Calculated formation energy, shear modulus and minimum optical phonon frequency of crystals of three elements

The table below gives the formation energy, shear modulus and minimum optical phonon frequency for 10 crystals of three elements. All values were obtained from PET-OMat-S+D3(BJ) calculations carried out in UPET.

```
crystal           formation energy (eV/atom)  shear modulus (GPa)  min. optical phonon at Γ (cm⁻¹)
TaNbN2 (C2)                          −1.2480                229.4                            165.4
TiSi5N8 (I-4)                        −1.1778                105.4                            129.5
WMoTe4 (Cm)                          −0.1781                 33.8                             75.2
Zr2SeS3 (P3m1)                       −1.5886                 27.4                             33.7
Ga3Se2S (Cm)                         −0.6067                 20.1                             56.1
Na3SbS3 (R3c)                        −0.9967                 17.6                             68.5
Au3SbS3 (R3c)                        −0.1834                 17.1                             36.4
Ga2TeSe (P6_3mc)                     −0.4078                 16.4                             17.4
Mg3HgSe4 (Pm)                        −0.9492                 14.2                             24.5
In2SbI (P6_3mc)                      −0.1340                  7.5                             13.1
```

A higher minimum optical phonon frequency is, for most of the crystals, accompanied by a higher shear modulus. Comparing Na3SbS3 and Zr2SeS3 shows a deviation from this behaviour, since Na3SbS3 combines a higher minimum optical phonon frequency (68.5 cm⁻¹ against 33.7 cm⁻¹) with a shear modulus that is lower (17.6 GPa against 27.4 GPa).